Table of band gap, lattice parameter a and formation energy for crystals of space group I4/m

The table lists the band gap, lattice parameter a and formation energy of 10 crystals of space group I4/m. All values were calculated with optB88-vdW in SIESTA 5.4.2.

```
crystal     band gap (eV)   a (Å)  formation energy (eV/atom)
Ba2HfPbO6             1.5  6.0212                     -2.8739
Sr2HfSnO6             3.7  5.7642                     -3.1611
Sr2ZrSnO6             3.5  5.7837                     -3.1301
Sr2NbSnO6             0.0  5.7949                     -2.8612
ZrTi4N5               0.0  6.8528                     -2.1497
Ba2NbBiO6             2.3  6.0707                     -2.8533
ZrW4N5                0.0  7.0097                     -0.6544
La6GaIn8Ge            0.0  8.6970                     -0.5915
Sr2TiSnO6             2.6  5.6470                     -3.0532
Ba2ZrPbO6             1.5  6.0398                     -2.8494
```

In most pairs of crystals, the one with the higher formation energy has the smaller band gap. Ba2ZrPbO6 is an exception. Its formation energy is higher than that of Sr2NbSnO6, -2.8494 eV/atom against -2.8612 eV/atom. Yet its band gap is larger, 1.5 eV against 0.0 eV. Averaged over the 7 crystals that contain oxygen, the band gap is 2.2 eV. Averaged over the others, it is 0.0 eV. In the series Sr2TiSnO6 2.6 eV, Sr2ZrSnO6 3.5 eV, Sr2HfSnO6 3.7 eV, one element changes, going down a group. The band gap rises at each step.